The table lists the band gap and effective hole mass of 10 crystals that contain nitrogen, calculated with PBE in CP2K. Crystal structures were taken from earlier LDA relaxations.

```
crystal           band gap (eV)  hole mass (mₑ)
Si2N2O (Cmc2_1)            5.16            2.39
HfSi2GeN4O2 (P1)           3.66            2.14
Ge2N2O (Cmc2_1)            2.92            1.68
Al4GaInN6 (P3m1)           1.63            0.78
Sc4GaN5 (R-3m)             0.32            0.65
Al2Ga3InN6 (Cm)            2.05            0.63
Hf3GeSn4N8 (Pm)            1.29            0.59
Sc3In2N5 (Immm)            0.99            0.52
YScAlN3 (Imm2)             0.49            0.42
AlGaIn4N6 (P3m1)           0.40            0.18
```

Across the table, a larger effective hole mass and a larger band gap generally occur together. The trend does not hold for Sc4GaN5 and Sc3In2N5, among others: Sc4GaN5 has the larger effective hole mass of the two (0.65 mₑ against 0.52 mₑ) but a smaller band gap (0.32 eV against 0.99 eV).